A survey of crystals of space group P-43m that contain phosphorus: computed estimated Vickers hardness, bulk modulus and effective hole mass

Calculations with VASP at the PBEsol level supply the estimated Vickers hardness, bulk modulus and effective hole mass of the 6 crystals of space group P-43m that contain phosphorus assembled in the table.

| crystal | estimated Vickers hardness (GPa) | bulk modulus (GPa) | hole mass (mₑ) |
|---|---|---|---|
| B4AsP3 | 23 | 162 | 0.274 |
| Al3GaP4 | 7 | 86 | 0.312 |
| In4AsP3 | 5 | 64 | 0.067 |
| Al4AsP3 | 7 | 83 | 0.317 |
| B4As3P | 20 | 148 | 0.251 |
| Ga4AsP3 | 8 | 81 | 0.176 |

Taken together, the entries show the estimated Vickers hardness growing with the bulk modulus in most cases, so that a higher bulk modulus mostly goes with a higher estimated Vickers hardness. One pair that goes against it is Al3GaP4 and Ga4AsP3. Although Al3GaP4 has the higher bulk modulus, 86 GPa compared with 81 GPa, its estimated Vickers hardness of 7 GPa is lower than the 8 GPa of Ga4AsP3.